# Crystals of space group R-3m: calculated mean nearest-neighbour distance and Fermi velocity

I calculated the mean nearest-neighbour distance and Fermi velocity of 16 crystals of space group R-3m with PBE, using Quantum ESPRESSO, and collect the results in the table below. Unlike the other columns, the mean atomic mass is not a result of the calculations but is fixed by the formula.

| crystal | mean nearest-neighbour distance (Å) | mean Fermi velocity (×10⁵ m/s) | mean atomic mass (u) |
|---|---|---|---|
| V2CN | 2.05 | 3.70 | 32 |
| HfAlC2 | 2.23 | 4.56 | 57 |
| ZrAlC2 | 2.25 | 4.35 | 36 |
| Cu2SeO | 2.28 | 5.16 | 56 |
| Ca2N | 2.43 | 4.62 | 31 |
| HgSbO2 | 2.51 | 2.50 | 89 |
| ZnNi | 2.53 | 4.14 | 62 |
| GeSn | 2.60 | 5.23 | 96 |
| Al3Cu | 2.66 | 10.17 | 36 |
| NbCu | 2.75 | 5.26 | 78 |
| HgSbS2 | 2.84 | 6.11 | 97 |
| In2PTe | 2.88 | 11.06 | 97 |
| HgSbSe2 | 2.95 | 6.68 | 120 |
| GaBi | 3.26 | 11.02 | 139 |
| GaPb | 3.26 | 12.04 | 138 |
| InTl | 3.45 | 11.28 | 160 |

The calculated Fermi velocity is lowest for HgSbO2, with 2.50 ×10⁵ m/s, and highest for GaPb, with 12.04 ×10⁵ m/s. I observe a general tendency for the Fermi velocity to be higher in crystals whose mean nearest-neighbour distance is larger, with some exceptions. This does not hold for HgSbO2 and HfAlC2. Although HgSbO2 has the larger mean nearest-neighbour distance (2.51 Å against 2.23 Å), its Fermi velocity (2.50 ×10⁵ m/s) is lower than that of HfAlC2 (4.56 ×10⁵ m/s). Along HgSbO2 2.50 ×10⁵ m/s, HgSbS2 6.11 ×10⁵ m/s, HgSbSe2 6.68 ×10⁵ m/s, where one element descends its group, each step brings a rise in the Fermi velocity. The 3 crystals that contain carbon have a mean Fermi velocity of 4.20 ×10⁵ m/s, compared with 7.33 ×10⁵ m/s for the remaining ones. Although the mean nearest-neighbour distance is almost equal for HgSbS2 (2.84 Å) and In2PTe (2.88 Å), the Fermi velocity is 6.11 ×10⁵ m/s for the former and 11.06 ×10⁵ m/s for the latter.